### Films with (100) faces compared by work function and density of states near the Fermi level

For 13 films with (100) faces, the work function and density of states near the Fermi level were computed at the PW91 level with GPAW. The table gives the results. All crystals entered the calculations in structures previously relaxed with PBE.

```
crystal,crystal structure,film,work function (eV),DOS within 0.2 eV of the Fermi level (states/eV per atom)
TiGe2(100),Fddd,7.6 Å,4.189,0.79
CuAs2(100),Pnnm,4.7 Å,4.641,0.70
TaWSi2GeSn(100),–,"8 Å, Sn at the surface",4.475,0.57
TaNbAsP(100),Imm2,10.1 Å,4.652,0.56
IrSi(100),Pnma,16.7 Å,4.978,0.54
LaIr2As2(100),P4/nmm,8.7 Å,4.008,0.52
HfTiSi2(100),Pmn2_1,5.6 Å,3.972,0.52
HfTiSi2Ge2(100),C2,8.8 Å,4.106,0.50
Al4Cu3Ir2(100),–,"9 Å, Ir at the surface",4.881,0.48
MgCu2O3(100),Pmmn,4.1 Å,4.955,0.44
CoNiSi2(100),Pmn2_1,9.5 Å,4.718,0.43
LiAl3(100),I4/mmm,10.1 Å,4.058,0.40
SiSn(100),Pmma,"8.6 Å, H-capped",4.135,0.04
```

TiGe2(100) reaches the highest density of states near the Fermi level in the table (0.79 states/eV per atom), while SiSn(100) has the lowest (0.04 states/eV per atom). In these data, the work function does not follow the density of states near the Fermi level in any clear way. The mean density of states near the Fermi level is 0.62 states/eV per atom for the 3 crystals that contain germanium and 0.46 states/eV per atom for the remaining ones.